# Calculated minimum optical phonon frequency and maximum zone-centre phonon frequency without LO shift of crystals of space group P-3m1

The table below lists the minimum optical phonon frequency and maximum zone-centre phonon frequency without LO shift I have calculated so far for 20 crystals of space group P-3m1, using r2SCAN in VASP 6.6.1. The column of mean atomic mass is derived from the formula of each crystal rather than calculated.

| crystal | min. optical phonon at Γ (cm⁻¹) | mean atomic mass (u) | max. phonon at Γ, no LO shift (cm⁻¹) |
|---|---|---|---|
| AlAuS2 | -92.00 | 72.02 | 397.5 |
| Sn2PbS3 | -63.62 | 90.13 | 235.1 |
| Pb3Se2S | 32.62 | 135.27 | 202.4 |
| SiGe5 | 50.50 | 65.21 | 399.1 |
| CsKBr2 | 53.61 | 82.95 | 126.3 |
| BaCd2As2 | 57.14 | 102.40 | 163.4 |
| SrCd2As2 | 61.54 | 92.46 | 165.9 |
| K2RhF6 | 62.99 | 32.79 | 591.8 |
| Ca2MgTe3 | 64.87 | 81.21 | 244.4 |
| CaCd2As2 | 65.29 | 82.95 | 188.2 |
| Sr2CaTe3 | 65.35 | 99.69 | 199.3 |
| MgCd2Se2S | 66.33 | 73.19 | 290.3 |
| PdPt2 | 67.00 | 165.53 | 191.3 |
| Sc2GaInO6 | 83.39 | 37.04 | 668.1 |
| CoNiTe2 | 86.23 | 93.21 | 204.3 |
| Ni2Pd | 92.79 | 74.60 | 270.5 |
| BaGa2H2 | 96.87 | 55.76 | 1478.4 |
| Gd2SeO2 | 103.59 | 85.09 | 439.9 |
| Al3Pt2 | 113.15 | 94.22 | 361.0 |
| Al3Pd2 | 149.17 | 58.76 | 338.2 |

BaGa2H2 comes out with the highest maximum zone-centre phonon frequency without LO shift in the table, 1478.4 cm⁻¹, while the lowest maximum zone-centre phonon frequency without LO shift, 126.3 cm⁻¹, belongs to CsKBr2. As far as I can see, the maximum zone-centre phonon frequency without LO shift tends to run against the mean atomic mass: where the mean atomic mass is higher, the maximum zone-centre phonon frequency without LO shift is usually lower. I note an exception in Pb3Se2S compared with CsKBr2: its mean atomic mass is higher (135.27 u versus 82.95 u), while its maximum zone-centre phonon frequency without LO shift is higher (202.4 cm⁻¹ versus 126.3 cm⁻¹). For the series CaCd2As2 188.2 cm⁻¹, SrCd2As2 165.9 cm⁻¹, BaCd2As2 163.4 cm⁻¹, in which a single element moves down its group, each step gives a smaller value of maximum zone-centre phonon frequency without LO shift. In the table of phonon frequencies, I list imaginary frequencies as negative numbers. A negative entry therefore means that the structure is not stable in this form.